Mean nearest-neighbour distance and shear modulus across crystals that contain cobalt

The table lists the mean nearest-neighbour distance and shear modulus of 9 crystals that contain cobalt, calculated with EAM in LAMMPS. The mean atomic mass is not a calculated result but follows directly from the chemical formula.

| crystal | mean nearest-neighbour distance (Å) | mean atomic mass (u) | shear modulus (GPa) |
|---|---|---|---|
| CoNi6Cu (P4/mmm) | 2.49 | 59.33 | 80.9 |
| Co5NiCu2 (P4/mmm) | 2.50 | 60.06 | 64.9 |
| Fe3CoPd8 (P2/m) | 2.65 | 89.82 | 59.2 |
| Co3Pd4 (C2/m) | 2.58 | 86.07 | 54.9 |
| Co3Ag (Cu3Au type) | 2.63 | 71.17 | 53.0 |
| CoPt (Pmma) | 2.58 | 127.01 | 51.9 |
| CoNiPd2 (Cm) | 2.58 | 82.62 | 51.7 |
| FeCoNiPt (Imm2) | 2.50 | 92.14 | 49.8 |
| Al6Co (C2/m) | 2.53 | 31.55 | 33.2 |

The mean atomic mass and the shear modulus of these crystals do not appear to be related in any systematic way. Separating the table into the 4 crystals that contain nickel and the rest gives mean values of shear modulus of 61.8 GPa and 50.4 GPa, respectively.